I calculated the formation energy, volume per atom and reflectance at 589 nm for 10 crystals of three elements with r2SCAN, using VASP 6.6.1, and put the results in the table below. The mean atomic mass is taken from the formula, not from any of the calculations.

| crystal | mean atomic mass (u) | formation energy (eV/atom) | volume per atom (Å³) | reflectance at 589 nm (%) |
|---|---|---|---|---|
| CuAsN2 (I-42d) | 41.62 | 0.351 | 11.146 | 29.98 |
| AlGa7C6 (Pm) | 41.94 | 0.335 | 12.217 | 31.30 |
| Ag4TeS5 (I4/m) | 71.94 | −0.046 | 19.408 | 31.85 |
| ZnCN2 (R-3m) | 26.35 | −0.153 | 10.625 | 15.09 |
| CuBSe2 (I-42d) | 58.07 | −0.192 | 16.908 | 29.87 |
| TlCuS2 (P-4m2) | 83.01 | −0.321 | 22.300 | 27.57 |
| CuBS2 (I-42d) | 34.62 | −0.460 | 14.048 | 25.71 |
| MgSiP2 (I-42d) | 28.58 | −0.526 | 20.776 | 27.20 |
| ScAgO2 (R-3m) | 46.21 | −2.530 | 13.871 | 18.01 |
| LaSO (Cmce) | 62.32 | −2.954 | 19.496 | 18.05 |

- Broadly, the crystals with a higher formation energy are the ones with a higher reflectance at 589 nm, though there are exceptions.
- ZnCN2 doesn't fit that tendency. Its formation energy is higher than that of MgSiP2 (−0.153 eV/atom against −0.526 eV/atom), yet its reflectance at 589 nm is lower (15.09 % against 27.20 %).
- Ag4TeS5 has the highest reflectance at 589 nm in the table (31.85 %), and ZnCN2 has the lowest reflectance at 589 nm (15.09 %).